Comparing point defects in crystals that contain boron by distance to the site's neighbours and change in volume per atom

What follows is a set of 12 point defects in crystals that contain boron, with the distance to the site's neighbours and change in volume per atom of each worked out by calculation with PET-MAD-S 1.6 in UPET 0.3.1.

\begin{tabular}{lrrrr}
\hline
crystal & crystal structure & defect & mean distance to neighbours (Å) & change in volume (\%) \\
\hline
RuRe2B2 & P4/mbm & 25\% W & 2.643 & 1.1 \\
AlBP2 & Pm & S-doped, cell of 24 atoms & 2.363 & 1.2 \\
Mo3B & Cmcm & C-doped, cell of 24 atoms & 2.318 & -0.4 \\
HfTaB2 & P4/mmm & N-doped, cell of 32 atoms & 2.304 & -0.9 \\
BAs & zinc blende & Si-doped, cell of 54 atoms & 2.274 & 1.8 \\
Ta5B6 & Cmmm & 8.33\% N & 2.103 & 1.3 \\
MgB2 & P6/mmm & Ga-doped, cell of 72 atoms & 2.009 & 2.6 \\
WB2 & P6\_3/mmc & 12.5\% O & 1.937 & 4.5 \\
TaB2 & P6/mmm & 6.25\% P, +0.75\% biaxial strain in the (0001) plane & 1.915 & 2.8 \\
AlBN2 & P3m1 & Si-doped, −1\% biaxial strain in the (0001) plane, cell of 36 atoms & 1.769 & 0.8 \\
B3PN2 & Cm & Si-doped, cell of 36 atoms & 1.690 & 6.1 \\
V2B3 & Cmcm & 16.7\% C & 1.669 & -1.6 \\
\hline
\end{tabular}

The distance to the site's neighbours and the change in volume per atom show no clear relation to each other here. Although Si-doped B3PN2 and V2B3 with 16.7% C barely differ in distance to the site's neighbours (1.690 Å and 1.669 Å), their change in volume per atom is clearly different (6.1 % and -1.6 %). The distance to the site's neighbours spans the range from 1.669 Å for V2B3 with 16.7% C to 2.643 Å for RuRe2B2 with 25% W.